## Maximum atomic spin moment, density of states near the Fermi level and work function in a set of films with (0001) faces

All 7 films with (0001) faces in the table were run with PBEsol in GPAW, and the columns give maximum atomic spin moment, density of states near the Fermi level and work function.

| crystal | crystal structure | film | max. spin moment of an atom (μB) | DOS within 0.2 eV of the Fermi level (states/eV per atom) | work function (eV) |
|---|---|---|---|---|---|
| Ni2Au(0001) | – | 12 Å, Au at the surface | 0.7 | 1.43 | 5.1 |
| GaFe6Sn(0001) | – | 8 Å, Ga at the surface | 2.4 | 0.83 | 4.8 |
| CoNiRu(0001) | – | 12 Å, Ru at the surface | 1.3 | 1.35 | 5.3 |
| Co(0001) | hcp | 7.9 Å | 1.7 | 0.79 | 5.1 |
| TiOF(0001) | R-3m | 17.3 Å | 0.8 | 0.72 | 4.0 |
| Ni3Au2(0001) | – | 10 Å, Au at the surface | 0.7 | 1.30 | 5.1 |
| CrSn2(0001) | P6_222 | 12.4 Å | 3.2 | 0.78 | 4.2 |

There is a tendency for density of states near the Fermi level and work function to rise together: where the density of states near the Fermi level is higher, the work function is usually larger too. An exception shows up with Ni2Au(0001), whose density of states near the Fermi level of 1.43 states/eV per atom is higher than that of CoNiRu(0001) (1.35 states/eV per atom). Its work function, 5.1 eV, is nonetheless smaller than the 5.3 eV of CoNiRu(0001).

The 3 crystals that contain nickel have a mean density of states near the Fermi level of 1.36 states/eV per atom, the others one of 0.78 states/eV per atom. Of all entries, Ni2Au(0001) shows the highest density of states near the Fermi level, 1.43 states/eV per atom, and TiOF(0001) the lowest, 0.72 states/eV per atom.